Calculated density and minimum optical phonon frequency (method PBE, code SIESTA) are tabulated for 10 crystals that contain silicon.

```
crystal       structure  density (g/cm³)  min. optical phonon at Γ (cm⁻¹)
SiS2              I-42d              2.2                           117.16
Si2SnS6              C2              2.8                            20.75
TiSiC2              R3m              3.5                           165.11
BaAlSiH            P3m1              3.8                           137.94
ZrSi2GeO8         I-4m2              4.5                           −64.96
ZrCo2Si6         I4/mmm              4.6                           133.34
NbSi2            I4/mmm              5.5                           263.49
Co2IrSi6         I4/mmm              6.4                            99.75
RuMoSi     half-Heusler              7.6                           224.55
Pd2Si              Pnma              9.1                            57.25
```

Pd2Si has the highest density in the table (9.1 g/cm³), and SiS2 has the lowest density (2.2 g/cm³). In this set, knowing the density gives no useful indication of the minimum optical phonon frequency. Phonon table: negative frequencies are imaginary and show that the structure is not stable in this form.